Below are the minimum direct gaps of 8 crystals of space group I-4 that contain oxygen, obtained from HSE06 calculations in the unnamed code. The calculations rest on structures relaxed earlier with PBEsol. The mean atomic mass is independent of the calculations, being determined by the formula.

```json
[
  {"crystal": "LiGeBO4", "minimum direct gap (eV)": 6.92, "mean atomic mass (u)": 22.1},
  {"crystal": "SrCaTiPbO6", "minimum direct gap (eV)": 3.21, "mean atomic mass (u)": 47.9},
  {"crystal": "ZrHf2TiO8", "minimum direct gap (eV)": 5.33, "mean atomic mass (u)": 52.0},
  {"crystal": "NaInRe2O8", "minimum direct gap (eV)": 2.62, "mean atomic mass (u)": 53.2},
  {"crystal": "LiAuRe2O8", "minimum direct gap (eV)": 2.42, "mean atomic mass (u)": 58.7},
  {"crystal": "NaAuRe2O8", "minimum direct gap (eV)": 2.58, "mean atomic mass (u)": 60.0},
  {"crystal": "KAuRe2O8", "minimum direct gap (eV)": 2.83, "mean atomic mass (u)": 61.4},
  {"crystal": "CuAuRe2O8", "minimum direct gap (eV)": 2.02, "mean atomic mass (u)": 63.4}
]
```

LiGeBO4 has the largest minimum direct gap in the table, at 6.92 eV, and CuAuRe2O8 the smallest, at 2.02 eV. The minimum direct gap broadly decreases as the mean atomic mass increases across the table. KAuRe2O8 is an exception: its mean atomic mass is higher than that of LiAuRe2O8 (61.4 u against 58.7 u), yet its minimum direct gap is larger (2.83 eV against 2.42 eV). Along the series LiAuRe2O8 2.42 eV, NaAuRe2O8 2.58 eV, KAuRe2O8 2.83 eV, only one element changes, moving down a group, and the minimum direct gap rises at each step.